For 6 crystals that contain titanium, I calculated the longitudinal speed of sound, elastic constant C44 and elastic constant C13 with PBEsol in the unnamed plane-wave code, and the results are in the table below. As for the mean atomic mass, that is taken from the formula rather than calculated.

\begin{tabular}{lrrrr}
\hline
crystal & longitudinal speed of sound (km/s) & C44 (GPa) & C13 (GPa) & mean atomic mass (u) \\
\hline
ZrTiGe (P-62m) & 6.18 & 102.7 & 104.3 & 70.6 \\
Ba3Zr2TiO9 (P-3m1) & 6.96 & 107.3 & 104.1 & 52.4 \\
Ti2TaNbC4 (P4/mmm) & 8.51 & 191.7 & 114.9 & 52.2 \\
TiAlCo2 (P4/mmm) & 6.90 & 113.8 & 146.0 & 48.2 \\
HfTi3C4 (P4/mmm) & 8.34 & 170.3 & 113.0 & 46.3 \\
TiNbB4 (P6/mmm) & 10.32 & 264.6 & 147.2 & 30.7 \\
\hline
\end{tabular}

There is a tendency for a higher longitudinal speed of sound to come with a higher elastic constant C44. Against this, Ba3Zr2TiO9 has a higher longitudinal speed of sound than TiAlCo2 (6.96 km/s against 6.90 km/s), while its elastic constant C44 is lower: 107.3 GPa against 113.8 GPa. In terms of longitudinal speed of sound, the range runs from 6.18 km/s for ZrTiGe up to 10.32 km/s for TiNbB4.